### Films with (100) faces, calculated density of states near the Fermi level and work function

We ran PBE calculations in SIESTA for 10 films with (100) faces. The table shows the resulting density of states near the Fermi level and work function. Structure relaxation was done separately, with PBEsol.

```
crystal        crystal structure    film  DOS within 0.2 eV of the Fermi level (states/eV per atom)  work function (eV)
CaMn2Ge2(100)             I4/mmm   5.9 Å                                                        0.7               3.405
In2Hg(100)                I4/mmm   5.1 Å                                                        0.4               3.636
LaCu2Ge2(100)             I4/mmm   6.3 Å                                                        0.6               3.725
CoAgIr(100)                 Imm2   5.4 Å                                                        1.1               4.006
TiGa3(100)                I4/mmm   5.6 Å                                                        0.8               4.086
NbGa3(100)                I4/mmm   9.4 Å                                                        0.5               4.221
NbSiAs(100)               P4/nmm  10.4 Å                                                        0.4               4.294
NiPtW(100)                  Imm2   5.4 Å                                                        0.7               4.489
TiVO4(100)                 I-4m2   3.7 Å                                                        0.5               4.609
NiCu5(100)                  C2/m   6.1 Å                                                        0.5               4.795
```

In these crystals, density of states near the Fermi level and work function do not appear to be related in any clear way.